Listed below are effective hole mass, energy above the bulk, ionisation energy and effective electron mass of 8 single layers. Every value was calculated with r2SCAN+D3(BJ)-ATM using the unnamed code.

<table>
<tr><th>crystal</th><th>hole mass (mₑ)</th><th>energy above the bulk (J/m²)</th><th>ionisation energy (eV)</th><th>electron mass (mₑ)</th></tr>
<tr><td>GaSe</td><td>2.5</td><td>0.21</td><td>6.05</td><td>0.17</td></tr>
<tr><td>CaBiS2F</td><td>0.1</td><td>0.51</td><td>5.02</td><td>0.11</td></tr>
<tr><td>ZrS3</td><td>0.5</td><td>0.29</td><td>6.30</td><td>0.55</td></tr>
<tr><td>GaTeCl</td><td>0.3</td><td>0.21</td><td>6.84</td><td>0.31</td></tr>
<tr><td>MoS2</td><td>2.8</td><td>0.31</td><td>6.13</td><td>0.43</td></tr>
<tr><td>GeBiTe3</td><td>0.7</td><td>0.23</td><td>5.46</td><td>0.13</td></tr>
<tr><td>CdMoTeO6</td><td>3.6</td><td>0.48</td><td>8.30</td><td>1.07</td></tr>
<tr><td>InSe</td><td>3.7</td><td>0.21</td><td>6.23</td><td>0.20</td></tr>
</table>

At the top of the range, CdMoTeO6 reaches an ionisation energy of 8.30 eV. At the bottom stands CaBiS2F with 5.02 eV. On the whole, the crystals with a higher ionisation energy are also those with a larger effective electron mass, with some exceptions. GaTeCl runs against this: its ionisation energy is higher than that of ZrS3 (6.84 eV against 6.30 eV), yet its effective electron mass, 0.31 mₑ, is smaller than the 0.55 mₑ of ZrS3.